Mean nearest-neighbour distance, density and formation energy for a set of crystals of space group C2/m that contain oxygen

Below are mean nearest-neighbour distance, density and formation energy of 13 crystals of space group C2/m that contain oxygen, calculated with SevenNet-l3i5 using SevenNet. The column of mean atomic mass is taken from the formulas alone.

```
crystal	mean nearest-neighbour distance (Å)	density (g/cm³)	mean atomic mass (u)	formation energy (eV/atom)
ZrHfO4	2.075	6.36	56	-3.45
ZrHf4O10	2.191	9.72	64	-3.43
HfTiO4	1.920	5.97	48	-3.29
Hf3SnO8	2.093	8.52	65	-3.05
Sr4ScNbO8	2.158	4.81	44	-2.96
Ba2TaBiO6	2.193	7.78	76	-2.54
Sr4NbBiO8	2.197	5.50	56	-2.44
ZnAl4SnO8	1.907	4.58	30	-2.20
Al4CdSnO8	1.917	4.82	33	-2.11
ZnSiO3	1.780	4.78	28	-2.06
Ca2AuO3	2.178	6.25	54	-1.94
Al2GaInCu4O8	1.901	5.62	39	-1.61
Sr2PtSeO6	1.994	5.89	55	-1.53
```

Mean nearest-neighbour distance ranges from 1.780 Å for ZnSiO3 up to 2.197 Å for Sr4NbBiO8. On the whole, mean nearest-neighbour distance follows mean atomic mass: where the mean atomic mass is higher, the mean nearest-neighbour distance tends to be larger. Compare Sr2PtSeO6 with Sr4ScNbO8. Sr2PtSeO6 has the higher mean atomic mass, 55 u against 44 u, and still its mean nearest-neighbour distance of 1.994 Å is smaller than the 2.158 Å of Sr4ScNbO8.